## Computed density, volume per atom and band gap across crystals that contain oxygen

The table below lists the density, volume per atom and band gap of 8 crystals that contain oxygen, all calculated with optB88-vdW in VASP.

```
crystal            density (g/cm³)  volume per atom (Å³)  band gap (eV)
YAlO3 (Imma)                  5.30                 10.27            4.4
ZrO2 (P4_2/nmc)               5.97                 11.43            4.0
Ba2LuSbO6 (Fm-3m)             7.45                 14.87            3.4
ZrSeO (P2_13)                 6.13                 16.80            2.0
Sr2ScBiO6 (R-3)               6.17                 14.12            1.9
GeSnO4 (I4_1md)               6.37                 11.09            0.8
Zr2SO (P-6m2)                 6.33                 15.11            0.0
Ca3PbO (Pm-3m)                5.06                 22.55            0.0
```

The density is highest for Ba2LuSbO6, at 7.45 g/cm³, and lowest for Ca3PbO, at 5.06 g/cm³. A plot of the band gap against the density would show the points scattered without a clear trend.